Here you will find calculated values of the lattice parameter a and density for 8 crystals with the zinc-blende structure. The calculations were done with vdW-DF in VASP 6.6.1. Unlike the other columns, the mean atomic mass was not calculated but taken from the formula of each crystal.

```
crystal,mean atomic mass (u),a (Å),density (g/cm³)
BN,12,3.649,3.40
BAs,43,4.874,4.92
GaP,50,5.578,3.85
BeTe,68,5.742,4.79
GaAs,72,5.845,4.81
GaSb,96,6.324,5.03
HgSe,140,6.404,7.07
HgTe,164,6.796,6.94
```

As a general tendency, the density is higher where the lattice parameter a is larger. Compare BeTe with BAs. Although BeTe has the larger lattice parameter a (5.742 Å, against 4.874 Å for BAs), its density of 4.79 g/cm³ is lower than the 4.92 g/cm³ of BAs. The density ranges from 3.40 g/cm³ for BN to 7.07 g/cm³ for HgSe. Consider GaP 3.85 g/cm³, GaAs 4.81 g/cm³, GaSb 5.03 g/cm³. Here a single element moves down its group, and the density goes up with every step. The lattice parameter a hardly separates GaSb (6.324 Å) from HgSe (6.404 Å), whereas the density does: 5.03 g/cm³ for GaSb and 7.07 g/cm³ for HgSe.